## Carbon-doped crystals and their maximum gap near the Fermi level, change in volume per atom and distance to the site's neighbours

Calculations with rVV10, run in the unnamed code, provide the maximum gap near the Fermi level, change in volume per atom and distance to the site's neighbours of the 9 carbon-doped crystals listed below.

```
crystal  crystal structure                     defect  max. gap near the Fermi level (eV)  change in volume (%)  mean distance to neighbours (Å)
AlB6N7                  R3  C-doped, cell of 56 atoms                                2.23                  1.03                           1.4939
BN                   P-6m2  C-doped, cell of 48 atoms                                3.00                  0.52                           1.5129
BP                     R3m  C-doped, cell of 50 atoms                                0.86                 -2.02                           1.5595
SiS2             CdI2 type  C-doped, cell of 72 atoms                                0.70                 -0.47                           1.9514
TiPBr                 P3m1  C-doped, cell of 27 atoms                                1.09                 -2.10                           1.9730
GeSe                  Pnma  C-doped, cell of 32 atoms                                0.64                 -0.94                           1.9809
MoS2              P6_3/mmc  C-doped, cell of 24 atoms                                0.24                 -0.58                           2.0396
MoSe2             P6_3/mmc  C-doped, cell of 24 atoms                                0.28                 -1.00                           2.0409
As2S3                 C2/m  C-doped, cell of 30 atoms                                0.80                  0.30                           2.4519
```

A larger maximum gap near the Fermi level is usually accompanied by a smaller distance to the site's neighbours in this table. Not every pair follows the trend. C-doped As2S3, whose maximum gap near the Fermi level is larger than that of C-doped GeSe (0.80 eV versus 0.64 eV), has a distance to the site's neighbours of 2.4519 Å, which is larger than the 1.9809 Å found for C-doped GeSe. Of all the entries, C-doped BN shows the largest maximum gap near the Fermi level (3.00 eV) and C-doped MoS2 the smallest (0.24 eV). Averaged over the 3 crystals that contain boron, the maximum gap near the Fermi level is 2.03 eV. For the remaining crystals the average is 0.62 eV.